Calculations with AM05 in SIESTA 5.4.2 gave the effective hole mass and band gap of 7 crystals that contain scandium shown in the table. The calculations use structures previously relaxed with PBEsol.

| crystal | structure | hole mass (mₑ) | band gap (eV) |
|---|---|---|---|
| YScAl2N4 | Pmmm | 0.3 | 0.6 |
| ScNiSb | half-Heusler | 0.4 | 0.3 |
| YSc2InN4 | Pmm2 | 0.4 | 0.6 |
| YSc4In2N7 | R3m | 0.4 | 0.7 |
| ScAl2GaN4 | Cm | 2.1 | 3.1 |
| Sc2GaN3 | P3m1 | 3.4 | 2.4 |
| LaScO3 | P-3m1 | 3.6 | 3.0 |

Band gap: maximum 3.1 eV for ScAl2GaN4, minimum 0.3 eV for ScNiSb. Band gap and effective hole mass tend to rise together across the table. One exception: band gap is 0.6 eV for YScAl2N4 and 0.3 eV for ScNiSb, while effective hole mass is 0.3 mₑ for YScAl2N4 and 0.4 mₑ for ScNiSb, so the effective hole mass of YScAl2N4 is smaller despite its larger band gap. For the 3 entries that contain yttrium, the mean band gap is 0.6 eV. It is 2.2 eV for all other entries.

Band gaps calculated with AM05 are usually smaller than measured ones.